## Calculated work function, surface energy and band gap for films that contain gallium

For this exercise we calculated the work function, surface energy and band gap of 11 films that contain gallium with PBE, using Quantum ESPRESSO, and collected the results in the table.

```
crystal,crystal structure,film,work function (eV),surface energy (J/m²),band gap (eV)
Ga2AsP(001),C2/m,13.6 Å,4.97,0.92,0.00
Ti3Al2Ga(001),P2/m,20.8 Å,4.37,1.73,0.00
GaIn2Sb2As(010),Imm2,6.7 Å,4.58,0.43,0.00
GaRu2P(100),P2_1,9.5 Å,4.53,1.89,0.00
Ga2In3(100),I4/mmm,3.4 Å,4.02,0.49,0.00
GaP(0001),R-3m,19.3 Å,4.56,1.44,0.00
GaIn2Sb2P(010),Imm2,6.7 Å,4.61,0.45,0.00
MnGa(101),P4/mmm,13.1 Å,4.53,1.23,0.00
GaAlN2(11-20),R-3m,4.4 Å,4.52,2.53,0.00
V3Ga(010),Cmmm,4.2 Å,4.49,1.74,0.00
Al4GaN5(100),C2/m,4.2 Å,4.85,3.74,0.00
```

The work function does not follow the surface energy in any recognisable way in this set. If we take only the 3 crystals that contain aluminium, we find a mean surface energy of 2.67 J/m², compared with 1.07 J/m² for all others.